We calculated the elastic constant C44, bulk modulus and Debye temperature of 16 crystals of space group P-3m1 with SevenNet-l3i5, using SevenNet 0.13.0. The results are shown in the table below.

```
crystal,C44 (GPa),bulk modulus (GPa),elastic Debye temperature (K)
Sr3ZrTi2O9,98,158.37,594.60
TaW2N3,42,247.37,331.00
Sr3HfTi2O9,101,162.53,568.71
ScTaS2,91,127.05,402.96
Co2IrSi6,30,164.55,245.93
LaYMn2O6,74,143.61,456.77
CrCoTe2,37,83.13,248.60
ScGa3Cu4O8,27,150.79,442.37
CoPt2Si6,14,145.70,223.11
Co3Ni2Ag,43,181.32,390.56
Eu3Te2S,28,30.20,187.90
Al2Mo4CN,68,177.99,397.82
NaLiTi4O6,50,126.36,479.93
Ti3Ni2,24,105.30,279.83
CdPb2Te3,17,40.62,146.25
SrCa2N2,40,64.01,349.70
```

Of all the crystals in the table, Sr3HfTi2O9 has the highest elastic constant C44, at 101 GPa, and CoPt2Si6 has the lowest elastic constant C44, at 14 GPa. There is a tendency in the table: where the Debye temperature is higher, the elastic constant C44 is usually higher as well. It is a tendency, not a strict law, so some crystals may not follow it. One exception is given by ScGa3Cu4O8 and TaW2N3, with values of Debye temperature of 442.37 K and 331.00 K and values of elastic constant C44 of 27 GPa and 42 GPa. Here the crystal with the higher Debye temperature, ScGa3Cu4O8, has the lower elastic constant C44. Likewise, NaLiTi4O6 and ScTaS2 do not fit the tendency. The Debye temperature of NaLiTi4O6 (479.93 K) is higher than that of ScTaS2 (402.96 K), while the elastic constant C44 of NaLiTi4O6 (50 GPa) is lower than the elastic constant C44 of ScTaS2 (91 GPa). We can split the table into two groups. The 3 crystals that contain strontium have an average elastic constant C44 of 80 GPa, and the other crystals average 42 GPa.